## Data set of films with (0001) faces with surface energy and mean nearest-neighbour distance

With LDA in VASP, the surface energy and mean nearest-neighbour distance were calculated for 13 films with (0001) faces. The table collects the results.

```
crystal	crystal structure	film	surface energy (J/m²)	mean nearest-neighbour distance (Å)
Sb(0001)	R-3m	7.4 Å	0.35	2.909
LiNbO3(0001)	R-3	18.5 Å	0.38	1.915
LaCl3(0001)	P6_3/m	10.8 Å	0.53	2.793
Te(0001)	P3_121	8.0 Å	0.80	2.964
Ag3AuS2(0001)	R32	8.2 Å	0.91	2.323
La3Sc(0001)	P6_3/mmc	11.3 Å	0.97	3.335
Gd2O3(0001)	P-3m1	11.5 Å	1.04	2.281
GeO2(0001)	P3_221	11.3 Å	1.13	1.738
Ag(0001)	P6_3/mmc	16.3 Å	1.16	2.823
MgSnO3(0001)	R-3	9.3 Å	1.18	1.974
TaSi(0001)	P6_3/mmc	19.7 Å	1.55	2.435
Ni3Sn(0001)	P6_3/mmc	8.4 Å	1.80	2.485
Ni(0001)	hcp	15.9 Å	2.42	2.412
```

The highest surface energy in the table belongs to Ni(0001), at 2.42 J/m², and the lowest to Sb(0001), at 0.35 J/m². As far as this table goes, mean nearest-neighbour distance does not follow surface energy in any clear way.